### Point defects in crystals that contain indium: maximum gap near the Fermi level and maximum atomic spin moment

Below are maximum gap near the Fermi level and maximum atomic spin moment of 7 point defects in crystals that contain indium. The values come from PBEsol+D3(BJ) calculations run in GPAW. Structures were relaxed beforehand with PBEsol.

```
crystal    crystal structure                                                                                       defect  max. gap near the Fermi level (eV)  max. spin moment of an atom (μB)
In4SbAs2P               Pmm2                                                                 Sb vacancy, cell of 31 atoms                                 0.2                              0.05
AlGaIn2O6                 R3                                                                   Hg-doped, cell of 40 atoms                                 1.3                              0.16
Al2In2PN3                 Pm  In vacancy (next to 2 N and 2 P), −2.4% biaxial strain in the (001) plane, cell of 31 atoms                                 0.4                              0.17
AlGaIn2N4                 Pc                                                   In vacancy (site 2 of 2), cell of 31 atoms                                 0.6                              0.18
Ga5InN6                   Cm                                                   Ga vacancy (site 5 of 5), cell of 35 atoms                                 0.8                              0.23
Al3InO6                   R3                                                                   Sn-doped, cell of 40 atoms                                 2.8                              0.25
InGaZnO4                 R3m                                                                 In vacancy, cell of 27 atoms                                 1.4                              0.31
```

Maximum gap near the Fermi level and maximum atomic spin moment tend to rise together: where maximum gap near the Fermi level is larger, maximum atomic spin moment is usually larger. The tendency does not hold for Hg-doped AlGaIn2O6 and the In vacancy in AlGaIn2N4. Despite a larger maximum gap near the Fermi level (1.3 eV against 0.6 eV), Hg-doped AlGaIn2O6 has a smaller maximum atomic spin moment, 0.16 μB against 0.18 μB. Mean maximum gap near the Fermi level: 1.8 eV for the 3 crystals that contain oxygen, 0.5 eV for the rest.